**Data on elastic constant C11, formation energy and density for crystals of space group R3m that contain carbon**

The table lists elastic constant C11, formation energy and density for 9 crystals of space group R3m that contain carbon, calculated with PET-MAD-S 1.6 in UPET. The mean atomic mass is not a calculated result. It follows from the chemical formula.

| crystal | C11 (GPa) | formation energy (eV/atom) | mean atomic mass (u) | density (g/cm³) |
|---|---|---|---|---|
| GePb5C4 | 116.50 | 1.2575 | 115.67 | 9.0 |
| SiSnC3 | 303.22 | 0.7309 | 36.57 | 5.1 |
| TaSi4Ge4C | 119.43 | 0.3321 | 59.58 | 5.1 |
| Al2TeC | 169.47 | -0.0717 | 48.39 | 4.2 |
| HfTa2WC4 | 452.60 | -0.6204 | 96.53 | 14.3 |
| TiNbAlC | 311.47 | -0.7079 | 44.94 | 5.2 |
| Hf2Nb2C3N | 463.70 | -1.1057 | 74.10 | 10.5 |
| Ti4MoC2N3 | 443.31 | -1.3620 | 35.35 | 5.9 |
| Ti4TaC2N3 | 455.72 | -1.5181 | 43.85 | 7.3 |

The highest elastic constant C11 in the table belongs to Hf2Nb2C3N (463.70 GPa), the lowest elastic constant C11 to GePb5C4 (116.50 GPa). A higher elastic constant C11 mostly goes with a lower formation energy in this set. Against the trend, SiSnC3, although its elastic constant C11 (303.22 GPa) is higher than that of TaSi4Ge4C (119.43 GPa), has a formation energy of 0.7309 eV/atom, which is higher than the 0.3321 eV/atom of TaSi4Ge4C. Among the 3 crystals that contain nitrogen, the elastic constant C11 averages 454.24 GPa. The other crystals average 245.45 GPa.